**Survey of point defects in crystals that contain silicon with respect to distance to the site's neighbours and change in volume per atom**

The table below lists the distance to the site's neighbours and change in volume per atom of 12 point defects in crystals that contain silicon, calculated with LDA in CP2K.

\begin{tabular}{lrrrr}
\hline
crystal & crystal structure & defect & mean distance to neighbours (Å) & change in volume (\%) \\
\hline
SiBi4Te7 & P-3m1 & Sn-doped, cell of 48 atoms & 3.10 & -0.724 \\
Ti2Si3Ge & C222 & 16.7\% Ga & 2.68 & 1.779 \\
Si4Ge3Sn5 & P3m1 & 6.67\% Sb & 2.67 & 0.562 \\
SiSn & R3m & 20\% Sb & 2.57 & 1.444 \\
SiGe5Sn2 & P3m1 & 12.5\% In & 2.54 & -0.037 \\
Si7C & Amm2 & Mg-doped, cell of 32 atoms & 2.53 & 1.402 \\
ZnSiP2 & I-42d & Sb-doped, cell of 32 atoms & 2.53 & 2.518 \\
Si4Ge5Sn3 & P3m1 & 16.7\% Al & 2.47 & -1.457 \\
Si3Ge5Sn3C & P3m1 & 6.67\% Al & 2.46 & 0.550 \\
SiGeSn & P-3m1 & 25\% P & 2.40 & -0.524 \\
SiS2 & CdI2 type & Ga-doped, cell of 27 atoms & 2.39 & 0.997 \\
CoNi3Si8 & Pmmm & Fe-doped, cell of 24 atoms & 2.27 & -0.545 \\
\hline
\end{tabular}

At the two ends of the range in change in volume per atom are Si4Ge5Sn3 with 16.7% Al, with −1.457 %, and Sb-doped ZnSiP2, with 2.518 %. No clear relation between the distance to the site's neighbours and the change in volume per atom can be seen in this table.